# Calculated density, elastic constant C13, bulk modulus and elastic constant C33 of crystals that contain bromine

This table brings together the density, elastic constant C13, bulk modulus and elastic constant C33 of 9 crystals that contain bromine. The numbers come from calculations with PET-OMat-S in UPET.

```
crystal,structure,density (g/cm³),C13 (GPa),bulk modulus (GPa),C33 (GPa)
Ni2BiBr,P-4m2,7.67,49.7,53.3,133.29
Cu2SbBr,R-3m,6.87,37.4,57.9,101.61
NaTiBrN,R3m,4.11,24.5,66.9,108.50
Ca2PBr,R-3m,2.88,16.6,33.5,53.53
Sr10As5Br4Cl,R-3m,3.97,14.7,25.6,34.94
Na5BrCl4,I4/mmm,2.32,11.0,21.6,43.93
Rb3BrCl2,P-6m2,2.86,7.2,13.1,30.05
CsLiBrCl,P4/nmm,3.27,5.8,15.2,31.12
Cs3SbAsBr9,P3m1,3.95,5.6,8.9,16.42
```

There is a general tendency for a higher bulk modulus to come with a higher elastic constant C33, with some exceptions. Not every crystal fits, though. Ni2BiBr has an elastic constant C33 of 133.29 GPa against 101.61 GPa for Cu2SbBr, but its bulk modulus, at 53.3 GPa, is lower than the 57.9 GPa of Cu2SbBr.